# Comparing minimum direct gaps across crystals of space group P-4m2 that contain carbon

We calculated minimum direct gaps for 9 crystals of space group P-4m2 that contain carbon. The method was HSE06@PBE and the program was GPAW. The results are collected in the table below. The atomic positions and cell shapes had already been relaxed with PBE. The present calculations start from those structures. The mean atomic mass follows from the formula alone. No calculation of the crystal is needed for it.

```json
[
  {"crystal": "SiC3", "minimum direct gap (eV)": 2.84, "mean atomic mass (u)": 16},
  {"crystal": "LuAlCdC2", "minimum direct gap (eV)": 1.89, "mean atomic mass (u)": 68},
  {"crystal": "GeC3", "minimum direct gap (eV)": 2.38, "mean atomic mass (u)": 27},
  {"crystal": "GeSiC2", "minimum direct gap (eV)": 2.66, "mean atomic mass (u)": 31},
  {"crystal": "LuAlHgC2", "minimum direct gap (eV)": 1.31, "mean atomic mass (u)": 85},
  {"crystal": "GeSnC14", "minimum direct gap (eV)": 2.90, "mean atomic mass (u)": 22},
  {"crystal": "SnC3", "minimum direct gap (eV)": 1.47, "mean atomic mass (u)": 39},
  {"crystal": "SiPbC2", "minimum direct gap (eV)": 1.76, "mean atomic mass (u)": 65},
  {"crystal": "SiSnC2", "minimum direct gap (eV)": 2.77, "mean atomic mass (u)": 43}
]
```

Compare the columns for minimum direct gap and mean atomic mass. Where the minimum direct gap is larger, the mean atomic mass is mostly lower. LuAlCdC2 and SnC3 go against this tendency. LuAlCdC2 has the larger minimum direct gap of the two (1.89 eV and 1.47 eV), but its mean atomic mass of 68 u is higher than that of SnC3, which is 39 u. A further exception comes from SiSnC2 and GeC3. Here SiSnC2 has a larger minimum direct gap of 2.77 eV, while GeC3 has 2.38 eV. Even so, the mean atomic mass of SiSnC2 is higher: 43 u against 27 u.